## A comparison of films with (11-20) faces by net spin moment per atom and work function

I used CP2K with LDA to calculate the net spin moment per atom and work function for 8 films with (11-20) faces. The table gives the values I obtained. The atomic positions and cell shapes come from a relaxation that I had done before with PBEsol.

```
crystal           crystal structure   film  net moment per atom (μB)  work function (eV)
KTiSe2(11-20)                   R3m  7.5 Å                     0.220                 2.5
CrTe(11-20)               NiAs type  4.0 Å                     1.805                 4.3
ZnCrTe2(11-20)                 R-3m  3.9 Å                     1.000                 4.6
VTl2CS(11-20)                 P-6m2  6.9 Å                     0.182                 3.8
MnSiSb2(11-20)                 P3m1  6.0 Å                     0.919                 5.0
CrCuS2(11-20)                   R3m  3.5 Å                     0.750                 4.9
CrB2(11-20)                  P6/mmm  7.4 Å                     0.146                 5.8
CrMo3C2N2(11-20)              P-3m1  4.2 Å                     0.068                 4.5
```

I could not find any clear relation between the work function and the net spin moment per atom in this table. Of all the crystals in the table, CrB2(11-20) has the largest work function (5.8 eV) and KTiSe2(11-20) the smallest (2.5 eV). I split the table into the 5 crystals that contain chromium and the rest. The first group has a mean work function of 4.8 eV, the second one of 3.8 eV.